Below are 18 point defects in crystals that contain germanium. We calculated their change in volume per atom and distance to the site's neighbours with PET-OMAD-S, using UPET.

```
crystal     crystal structure                                         defect  change in volume (%)  mean distance to neighbours (Å)
SiGe3                      Cm                                        3.7% Ga                 −0.08                             2.41
GeSnO4                   Cmmm                     Sb-doped, cell of 24 atoms                  4.02                             2.03
SiGe                    P-6m2                                        4.17% P                 −0.49                             2.36
Au6GeSn                  Pmm2                     Sb-doped, cell of 32 atoms                  0.28                             2.96
Ge7SnC4                    Cm                                       12.5% Ga                  5.44                             2.34
Zr5Ge3               P6_3/mcm                                       16.7% Sn                  2.49                             3.00
Si7Ge                      Pm                                        7.14% P                 −0.96                             2.33
Hf2V2SiGe                P4mm                     Mo-doped, cell of 24 atoms                  0.59                             2.60
Si6GeC5                  P31m                      B-doped, cell of 36 atoms                  1.05                             1.94
SiGeC                    C2/m                                       8.33% Ga                  0.11                             1.99
ZnCu2GeSe4                I-4                     Pt-doped, cell of 32 atoms                  0.91                             2.44
Si8GeC3                  P3m1                      S-doped, cell of 36 atoms                  4.10                             2.50
Ge3C5                   P-43m                     As-doped, cell of 64 atoms                 −0.01                             1.95
W3Si5Ge                  Fmm2                     As-doped, cell of 27 atoms                  0.74                             2.66
GeSn                     Fmmm  10% Zn, +3% biaxial strain in the (001) plane                 −0.79                             2.82
ZnCu2GeTe4                I-4                     Ga-doped, cell of 32 atoms                  0.72                             2.66
Si9Ge                     R3m                     As-doped, cell of 30 atoms                  0.41                             2.43
NiPd2IrGe2             P4/nmm                                       12.5% In                  2.62                             2.60
```

The distance to the site's neighbours spans from 1.94 Å for B-doped Si6GeC5 to 3.00 Å for Zr5Ge3 with 16.7% Sn. We find no clear link between change in volume per atom and distance to the site's neighbours in this data. 5 crystals in the table contain carbon. Their mean distance to the site's neighbours is 2.14 Å. For the others, the mean is 2.56 Å.